**Calculated density, mean nearest-neighbour distance and formation energy of crystals of three elements**

This table holds density, mean nearest-neighbour distance and formation energy of 19 crystals of three elements, all worked out by calculation in VASP 6.6.1 with OFR2.

```
crystal	density (g/cm³)	mean nearest-neighbour distance (Å)	formation energy (eV/atom)
MnCo2Sn (Heusler)	9.39	2.56	-0.155
CsNbO3 (P4mm)	5.16	2.11	-2.571
MgSn2Bi2 (R-3m)	7.75	3.04	-0.008
BaW2O6 (C2/m)	7.41	1.99	-2.426
LiTaO3 (R3c)	7.46	1.94	-2.779
Cd4Te3Se (Cm)	5.80	2.73	-0.513
Zr2InN (P6_3/mmc)	7.51	2.47	-1.248
PdPtTe4 (P-3m1)	9.19	2.70	-0.392
ScVO4 (I4_1/a)	4.28	1.81	-2.994
AlAgO2 (P6_3/mmc)	6.32	1.96	-2.049
BaMgIn3 (I-4m2)	5.89	3.04	-0.463
Ba3GaO (Pm-3m)	5.37	2.90	-1.227
V2FeW (Heusler)	11.02	2.56	-0.078
NiAuSn4 (P4/mmm)	9.07	2.75	-0.105
InAuPd2 (P4/mmm)	13.34	2.82	-0.455
Ti2N2O (Cmc2_1)	2.85	1.85	-1.994
Ta2IrW (Heusler)	18.88	2.76	-0.313
HfNbSi (Ima2)	9.74	2.65	-0.679
KNbO3 (P4mm)	4.65	2.09	-2.657
```

Of the crystals listed, Ta2IrW has the highest density (18.88 g/cm³). The lowest belongs to Ti2N2O (2.85 g/cm³). On the whole, the density is higher where the formation energy is higher. Not every pair follows the tendency. MgSn2Bi2 has a higher formation energy than InAuPd2 (-0.008 eV/atom and -0.455 eV/atom), but its density is lower (7.75 g/cm³ and 13.34 g/cm³). Mean density: 12.44 g/cm³ for the 3 crystals that contain tungsten, 7.11 g/cm³ for the rest. BaMgIn3 (-0.463 eV/atom) and InAuPd2 (-0.455 eV/atom) are close in formation energy, yet their density values, 5.89 g/cm³ and 13.34 g/cm³, differ clearly.